Tabulated degree of spin polarisation near the Fermi level, density of states near the Fermi level and maximum atomic spin moment of crystals of space group P4mm

For 9 crystals of space group P4mm, the degree of spin polarisation near the Fermi level, density of states near the Fermi level and maximum atomic spin moment were calculated with PBE in VASP. The values are collected in the following table.

```
crystal      degree of spin polarisation (%)  DOS within 0.2 eV of the Fermi level (states/eV per atom)  max. spin moment of an atom (μB)
FeNi2Pt                                63.43                                                      1.190                             2.806
MnFe2Co                                55.06                                                      0.738                             2.619
Mn2Fe2Ni5Pt                            43.64                                                      1.025                             3.416
CoNiSiGe                               34.00                                                      0.584                             0.387
Zr2TiVN4                               28.18                                                      0.572                             1.191
TiCoCuPd                               21.82                                                      0.442                             0.308
Hf2VMoN4                               15.35                                                      0.591                             1.295
MnNi3Pt3Ru                             13.46                                                      1.250                             3.595
Mn2Al2GaGe                              7.25                                                      0.306                             2.055
```

The density of states near the Fermi level ranges from 0.306 states/eV per atom for Mn2Al2GaGe to 1.250 states/eV per atom for MnNi3Pt3Ru. Crystals with a larger maximum atomic spin moment tend to have a higher density of states near the Fermi level as well. The comparison of Mn2Al2GaGe with CoNiSiGe departs from the trend: the maximum atomic spin moment is 2.055 μB for Mn2Al2GaGe and 0.387 μB for CoNiSiGe, but the density of states near the Fermi level is 0.306 states/eV per atom and 0.584 states/eV per atom, so Mn2Al2GaGe has the lower value. Of the crystals in the table, 3 contain platinum. Their mean density of states near the Fermi level is 1.155 states/eV per atom, against 0.539 states/eV per atom for the others.